The shear modulus, longitudinal speed of sound, Debye temperature and mean nearest-neighbour distance of 10 crystals that contain hafnium are given in the table below. None of these values is measured: each was calculated with MACE-MPA-0 in MACE.

| crystal | structure | shear modulus (GPa) | longitudinal speed of sound (km/s) | elastic Debye temperature (K) | mean nearest-neighbour distance (Å) |
|---|---|---|---|---|---|
| Hf4Ti2SiGeO16 | Pmmm | 106.22 | 6.969 | 569.39 | 1.929 |
| HfTi3Ni4Si4 | P-43m | 74.26 | 6.303 | 465.96 | 2.414 |
| Ba3SrHf4O12 | Im-3m | 92.93 | 5.990 | 462.06 | 2.267 |
| Ba2HfNbO6 | R-3m | 82.21 | 6.047 | 455.42 | 2.258 |
| ZrHfPb2O6 | P4/mmm | 79.91 | 5.548 | 408.09 | 2.255 |
| Hf2Al3Pd | R-3m | 80.66 | 5.269 | 388.66 | 2.732 |
| Hf2AlC | Imm2 | 70.92 | 4.612 | 343.91 | 2.283 |
| HfNbPb2O6 | P4/mmm | 55.66 | 5.107 | 340.83 | 2.231 |
| Hf4O | Pm-3m | 54.48 | 3.986 | 256.10 | 2.425 |
| HfMoO5 | Pmc2_1 | 14.10 | 3.121 | 220.26 | 1.855 |

In this table there is no clear relationship between the longitudinal speed of sound and the mean nearest-neighbour distance. The mean nearest-neighbour distance is largest for Hf2Al3Pd, at 2.732 Å, and smallest for HfMoO5, at 1.855 Å.